# Point defects in crystals that contain silver: calculated maximum shift of a host atom and outward shift of the neighbours

The table lists the maximum shift of a host atom and outward shift of the neighbours of 15 point defects in crystals that contain silver, calculated with PET-OMat-S in UPET 0.3.1.

| crystal | crystal structure | defect | max. shift of a host atom (Å) | mean outward shift of neighbours (Å) |
|---|---|---|---|---|
| Al3Ag | P4/mmm | Al vacancy (next to 12 Al), −1% biaxial strain in the (001) plane, cell of 31 atoms | 0.06 | 0.0 |
| LiAg | P3m1 | Li vacancy (site 1 of 2), cell of 35 atoms | 0.06 | 0.0 |
| AlAg | WC type | Ag vacancy, cell of 35 atoms | 0.10 | −0.1 |
| CrAg2O2 | P-3m1 | O vacancy, cell of 34 atoms | 0.10 | 0.1 |
| SrAg2 | Imma | Sr vacancy, cell of 23 atoms | 0.13 | 0.0 |
| CeZnAgAs2 | P3m1 | Ce vacancy, cell of 29 atoms | 0.13 | 0.0 |
| Ti2Ag2SiGe | Pmn2_1 | Ti vacancy (7-fold site), cell of 23 atoms | 0.13 | 0.0 |
| TaCr3Ag2S8 | R-3m | Cr-on-Ag antisite, cell of 28 atoms | 0.15 | −0.1 |
| Ga2CuAgO4 | P-6m2 | Ga vacancy, cell of 31 atoms | 0.16 | 0.1 |
| LiAg3O2 | Ibam | Li-on-Ag antisite (8-fold site), cell of 24 atoms | 0.23 | −0.2 |
| Mg2CuAgSb2 | R3m | Sb-on-Ag antisite, cell of 24 atoms | 0.31 | 0.2 |
| NaAgCl2 | P2/m | Ag vacancy (site 2 of 2), cell of 23 atoms | 0.34 | 0.1 |
| AgP2 | P2_1/c | P vacancy (5-fold site), cell of 23 atoms | 0.37 | 0.1 |
| Al5AgS8 | F-43m | S vacancy (next to 4 Al), cell of 27 atoms | 0.47 | 0.0 |
| AgCl | Immm | Cl vacancy, +3% biaxial strain in the (110) plane, cell of 31 atoms | 0.90 | −0.8 |

Within the present data, the outward shift of the neighbours gives no clear indication of the maximum shift of a host atom.